### Table of maximum gap near the Fermi level and distance to the site's neighbours for silicon-doped crystals

The table lists the maximum gap near the Fermi level and distance to the site's neighbours of 13 silicon-doped crystals, calculated with LDA in GPAW.

| crystal | crystal structure | defect | max. gap near the Fermi level (eV) | mean distance to neighbours (Å) |
|---|---|---|---|---|
| ScAlN2 | R3m | Si-doped, cell of 28 atoms | 1.135 | 2.422 |
| Al3Ga4As7 | Cm | Si-doped, cell of 28 atoms | 0.918 | 2.413 |
| AlP | zinc blende | Si-doped, cell of 32 atoms | 1.145 | 2.402 |
| GaAlAs2 | P-4m2 | Si-doped, cell of 32 atoms | 0.876 | 2.392 |
| Ga2AsP | P-4m2 | Si-doped, cell of 32 atoms | 0.982 | 2.363 |
| GaP | zinc blende | Si-doped, cell of 32 atoms | 1.319 | 2.361 |
| CaF2 | fluorite | Si-doped, cell of 24 atoms | 4.560 | 2.355 |
| Ge3N4 | P31c | Si-doped, cell of 28 atoms | 1.101 | 2.295 |
| Al3BN4 | P-43m | Si-doped, cell of 32 atoms | 3.195 | 1.773 |
| GeC7 | P-43m | Si-doped, cell of 64 atoms | 2.362 | 1.751 |
| AlBN2 | – | Si-doped, sheet, cell of 32 atoms | 2.317 | 1.737 |
| C | diamond | Si-doped, cell of 54 atoms | 3.808 | 1.716 |
| BN | – | Si-doped, sheet, cell of 32 atoms | 1.777 | 1.705 |

Of the crystals listed, Si-doped CaF2 has the largest maximum gap near the Fermi level, at 4.560 eV, and Si-doped GaAlAs2 the smallest, at 0.876 eV. Crystals with a larger maximum gap near the Fermi level tend to have a smaller distance to the site's neighbours, though not in every case. Si-doped CaF2 runs against this: its maximum gap near the Fermi level is larger than that of Si-doped BN (4.560 eV against 1.777 eV), yet its distance to the site's neighbours is larger (2.355 Å against 1.705 Å). Si-doped ScAlN2 and Si-doped GaAlAs2 form a further exception: Si-doped ScAlN2 has the larger maximum gap near the Fermi level (1.135 eV against 0.876 eV), yet its distance to the site's neighbours is larger than that of Si-doped GaAlAs2 (2.422 Å against 2.392 Å). A mean maximum gap near the Fermi level of 1.024 eV holds for the 4 crystals that contain gallium, and one of 2.378 eV for the others.